This table gives calculated values of the mean nearest-neighbour distance, surface energy and band gap for 7 films with (100) faces. The calculations used r2SCAN+D3(BJ)-ATM and were carried out in the unnamed plane-wave code.

```
crystal	crystal structure	film	mean nearest-neighbour distance (Å)	surface energy (J/m²)	band gap (eV)
Ag3AsS4(100)	Pmn2_1	7.7 Å	2.285	0.4	1.85
In2AgAsSe2(100)	I-4m2	10.7 Å	2.593	0.6	0.00
Mg2ZnCd2S5(100)	Imm2	6.0 Å	2.390	0.7	2.51
ScHfTaO6(100)	P4_2nm	7.2 Å	1.951	1.5	3.86
MgGeN2(100)	Pna2_1	5.5 Å	1.819	1.9	1.87
NbSiAs(100)	P4/nmm	8.7 Å	2.568	2.2	0.00
Ta5Nb(100)	P2/m	11.3 Å	2.719	3.1	0.00
```

The mean nearest-neighbour distance ranges from 1.819 Å for MgGeN2(100) to 2.719 Å for Ta5Nb(100). As a rule, though with some deviations, the crystals whose band gap is larger are those whose mean nearest-neighbour distance is smaller. A counterexample is provided by Mg2ZnCd2S5(100) and Ag3AsS4(100). With a band gap of 2.51 eV, Mg2ZnCd2S5(100) exceeds the 1.85 eV of Ag3AsS4(100) in this respect, yet its mean nearest-neighbour distance is larger: 2.390 Å, as opposed to 2.285 Å for Ag3AsS4(100). With band gaps of 1.85 eV and 1.87 eV, Ag3AsS4(100) and MgGeN2(100) are nearly alike in this respect. Their mean nearest-neighbour distances, however, are 2.285 Å and 1.819 Å respectively.